The table lists the density and volume per atom of 14 crystals that contain antimony, as calculated with LDA in VASP 6.6.1.

| crystal | structure | density (g/cm³) | volume per atom (Å³) |
|---|---|---|---|
| Cu3Sb | Cu3Au type | 9.4 | 13.77 |
| Pd3Sb | Fm-3m | 11.8 | 15.57 |
| MoSb | CsCl type | 10.4 | 17.43 |
| PtSb | NiAs type | 13.0 | 20.24 |
| Mo3Sb7 | Im-3m | 8.9 | 21.37 |
| TaSb2 | C2/m | 10.8 | 21.76 |
| GaSb | I-4m2 | 7.1 | 22.33 |
| GaSb3 | Cu3Au type | 7.3 | 24.61 |
| La2AgAuSb4 | Pccm | 8.9 | 24.83 |
| AuSb2 | fluorite | 9.6 | 25.39 |
| SrPtSb | P-6m2 | 8.8 | 25.40 |
| Cu3Sb | ReO3 type | 4.7 | 27.60 |
| MgSnSb2 | P-4m2 | 4.8 | 33.29 |
| LaSb | P6_3/mmc | 5.3 | 40.65 |

The volume per atom is largest for LaSb, at 40.65 Å³, and smallest for Cu3Sb (Cu3Au type), at 13.77 Å³. The density broadly runs against the volume per atom: where the volume per atom is larger, the density is mostly lower. One exception concerns PtSb and Cu3Sb (Cu3Au type). The volume per atom is larger for PtSb (20.24 Å³) than for Cu3Sb (Cu3Au type) (13.77 Å³), while the density of PtSb, at 13.0 g/cm³, is higher than that of Cu3Sb (Cu3Au type), at 9.4 g/cm³. Density is the mean atomic mass divided by the volume per atom. For PtSb the mean atomic mass is 158.4 u and for Cu3Sb (Cu3Au type) it is 78.1 u, so the heavier atoms of PtSb make it denser even though each atom occupies more room.